## Elastic constant C12 and mean nearest-neighbour distance: results for crystals of three elements

Calculations with optB88-vdW in SIESTA 5.4.2 gave elastic constant C12 and mean nearest-neighbour distance for 6 crystals of three elements, as tabulated below. Mean atomic mass is taken from the formula and is not an output of the calculations.

```
crystal,mean atomic mass (u),C12 (GPa),mean nearest-neighbour distance (Å)
TiCo2Sn (Heusler),71.1,140.6,2.636
HfGeN2 (P4/mmm),69.8,131.8,2.295
ZnSnO2 (P4mm),54.0,85.4,2.093
In2SbP (P3m1),95.6,33.5,2.678
In2SeS (R3m),85.2,21.8,2.646
Sn4Se3S (Pm-3m),93.0,14.2,3.037
```

Values of mean nearest-neighbour distance range from 2.093 Å for ZnSnO2 to 3.037 Å for Sn4Se3S. The table shows a tendency for mean atomic mass to be higher where mean nearest-neighbour distance is larger. Compare Sn4Se3S and In2SbP: Sn4Se3S has the larger mean nearest-neighbour distance (3.037 Å, 2.678 Å), yet its mean atomic mass of 93.0 u is lower than that of In2SbP, 95.6 u.